Each of the 6 crystals of space group I-4m2 in the table was calculated with r2SCAN in VASP 6.6.1, and the columns give the Fermi velocity, band gap, volume per atom and density of states near the Fermi level that came out.

| crystal | mean Fermi velocity (×10⁵ m/s) | band gap (eV) | volume per atom (Å³) | DOS within 0.2 eV of the Fermi level (states/eV per atom) |
|---|---|---|---|---|
| SiPb | 12.3 | 0.0 | 24.28 | 0.4 |
| InSi | 10.4 | 0.0 | 21.22 | 0.5 |
| PdSi | 7.2 | 0.0 | 15.56 | 0.5 |
| TlAuTe2 | 5.7 | 0.0 | 30.60 | 0.6 |
| TlAuSe2 | 4.0 | 0.0 | 25.90 | 0.7 |
| MgTi2Ga | 1.8 | 0.0 | 17.10 | 1.2 |

The volume per atom spans the range from 15.56 Å³ for PdSi to 30.60 Å³ for TlAuTe2. For this set of crystals there is no obvious connection between the density of states near the Fermi level and the volume per atom.